How point defects in crystals that contain copper differ in distance to the site's neighbours and change in volume per atom

Collected below are 15 point defects in crystals that contain copper and their distance to the site's neighbours and change in volume per atom, each value the result of a SevenNet-l3i5 calculation in SevenNet 0.13.0.

```
crystal     crystal structure                      defect  mean distance to neighbours (Å)  change in volume (%)
YCu                 CsCl type                    6.25% La                           3.1008                   1.0
MgCu4Sn                 F-43m  Bi-doped, cell of 24 atoms                           3.0282                   1.4
AlNiCuMo                 P4mm                      25% Ag                           2.7737                   3.8
CuInS2                  I-42d  Te-doped, cell of 32 atoms                           2.6718                   2.3
Ba2Cu2SbP               P-6m2  Te-doped, cell of 24 atoms                           2.6344                   0.2
Cu3SbS4                 I-42m  Bi-doped, cell of 32 atoms                           2.6145                   0.9
CuBSe2                  I-42d  Ag-doped, cell of 40 atoms                           2.5827                   1.5
Al2Cu                  I4/mcm                       25% V                           2.5611                   2.8
NiCu                   P4/mmm  Co-doped, cell of 32 atoms                           2.5148                   0.2
Al4CuPt                P4/mmm  Co-doped, cell of 24 atoms                           2.4126                  -0.7
CuSe2                    Pa-3                     6.25% S                           2.4124                  -1.1
AlCo4CuSe8              F-43m                    6.25% As                           2.3924                   0.1
InCuSe2                 I-42d                      10% Ni                           2.3441                  -0.5
CrCuS2                    R3m  Ni-doped, cell of 28 atoms                           2.2532                  -0.8
CuPN2                   I-42d  Fe-doped, cell of 32 atoms                           2.1387                   0.9
```

AlNiCuMo with 25% Ag tops the list for change in volume per atom with 3.8 %, while CuSe2 with 6.25% S comes last with -1.1 %. Where the change in volume per atom is larger, the distance to the site's neighbours is mostly larger too. Fe-doped CuPN2 and Co-doped Al4CuPt go against this tendency. Fe-doped CuPN2 has the larger change in volume per atom (0.9 % against -0.7 %), yet its distance to the site's neighbours is smaller than that of Co-doped Al4CuPt: 2.1387 Å compared with 2.4126 Å.